The values of mean nearest-neighbour distance and surface energy in the table come from CHGNet 0.3.0 calculations in the chgnet package on 12 films with (11-20) faces.

```
crystal	crystal structure	film	mean nearest-neighbour distance (Å)	surface energy (J/m²)
YAlO3(11-20)	R-3c	10.6 Å	1.95	0.967
LiNbS2(11-20)	P6_3/mmc	6.7 Å	2.45	0.831
LiCoO2(11-20)	R-3m	8.5 Å	1.93	0.785
AlBN2(11-20)	P3m1	4.3 Å	1.57	0.679
Si3C(11-20)	P3m1	10.1 Å	1.99	0.665
La2ZnNiO6(11-20)	R-3	5.5 Å	1.98	0.620
GaAlP2(11-20)	P3m1	7.7 Å	2.35	0.442
BaCaF4(11-20)	R-3m	4.2 Å	2.32	0.338
Ca2Zn2SeS3(11-20)	P3m1	6.3 Å	2.45	0.308
SrPbTe2(11-20)	R-3m	9.4 Å	3.11	0.242
SnPbTe2(11-20)	R-3m	6.8 Å	3.09	0.171
MgCdTe2(11-20)	P3m1	6.9 Å	2.74	0.144
```

The surface energy reaches its maximum for YAlO3(11-20) (0.967 J/m²) and its minimum for MgCdTe2(11-20) (0.144 J/m²). A larger mean nearest-neighbour distance tends to go with a lower surface energy in this set.

LiNbS2(11-20) and La2ZnNiO6(11-20) run against this tendency: LiNbS2(11-20) has the larger mean nearest-neighbour distance of the two (2.45 Å against 1.98 Å), yet its surface energy, 0.831 J/m², is higher than that of La2ZnNiO6(11-20), 0.620 J/m². The mean surface energy reaches 0.186 J/m² among the 3 crystals that contain tellurium and 0.626 J/m² among the rest.